Results for point defects in crystals that contain tantalum: distance to the site's neighbours and change in volume per atom

Using PET-OMat-S in UPET, we obtain the distance to the site's neighbours and change in volume per atom of 13 point defects in crystals that contain tantalum. The table below lists the results.

| crystal | crystal structure | defect | mean distance to neighbours (Å) | change in volume (%) |
|---|---|---|---|---|
| TaCrO4 | Cmmm | Nb-doped, cell of 24 atoms | 2.02 | 0.24 |
| TiTaO4 | I4_1md | 25% Mn | 2.15 | 1.22 |
| Ta2C | CdI2 type | N-doped, cell of 27 atoms | 2.20 | -0.32 |
| TaNb3N4 | P-6m2 | W-doped, cell of 32 atoms | 2.21 | -0.36 |
| Ta2Mo2CN3 | P3m1 | 25% W | 2.21 | 0.06 |
| ScTaC2 | R-3m | Ti-doped, cell of 28 atoms | 2.22 | -0.42 |
| Ti2Ta2NbC5 | C2/m | 6.67% B | 2.24 | 0.51 |
| TaNb4N5 | Amm2 | 20% C | 2.26 | 1.06 |
| Li2TaNbO6 | R3 | Cd-doped, cell of 40 atoms | 2.34 | 2.73 |
| TaAgS3 | Cmcm | 5.56% P | 2.48 | 0.04 |
| TaW | P2/m | V-doped, cell of 32 atoms | 2.76 | -0.80 |
| Ta3Nb3Ga4 | Amm2 | 25% Sn | 2.82 | 4.63 |
| KTaO3 | cubic perovskite | 12.5% Pb | 2.82 | 0.49 |

Across the table, the change in volume per atom gives no clear indication of the distance to the site's neighbours.